Films with (100) faces: calculated electron affinity and band gap

For 10 films with (100) faces, the electron affinity and band gap were calculated with PBE. The program used was VASP. The table below shows the results. Before these calculations, the structures had been relaxed with r2SCAN, which is a different method.

| crystal | crystal structure | film | electron affinity (eV) | band gap (eV) |
|---|---|---|---|---|
| AlIn2As3(100) | I-4m2 | 6.3 Å | 4.606 | 0.375 |
| PbSbS2Br(100) | C2/m | 13.7 Å | 4.335 | 1.017 |
| Al2GaAs3(100) | Imm2 | 12.1 Å | 4.143 | 1.033 |
| In3SbAsP(100) | Imm2 | 8.7 Å | 4.047 | 0.617 |
| MgHg2Te3(100) | I-4m2 | 4.6 Å | 3.791 | 1.475 |
| GaAlN2(100) | P-4m2 | 7.9 Å | 3.641 | 1.813 |
| Si2Ge3Sn(100) | I-4m2 | 8.1 Å, H-capped | 3.477 | 0.844 |
| ZrO2(100) | P4_2/nmc | 5.4 Å | 2.168 | 2.574 |
| KH2N(100) | P4_2/ncm | 12.4 Å | 1.446 | 2.036 |
| BaClF(100) | P4/nmm | 10.9 Å | 1.150 | 4.859 |

Of all crystals in the table, BaClF(100) has the largest band gap and AlIn2As3(100) the smallest. Crystals with a larger electron affinity mostly have a smaller band gap. This is a tendency, not a strict rule.

Compare PbSbS2Br(100) and In3SbAsP(100). PbSbS2Br(100) has the larger electron affinity, 4.335 eV against 4.047 eV. Its band gap, however, is larger: 1.017 eV against 0.617 eV. Split the table in two groups. The 3 crystals that contain arsenic have a mean band gap of 0.675 eV, and all others have a mean of 2.088 eV.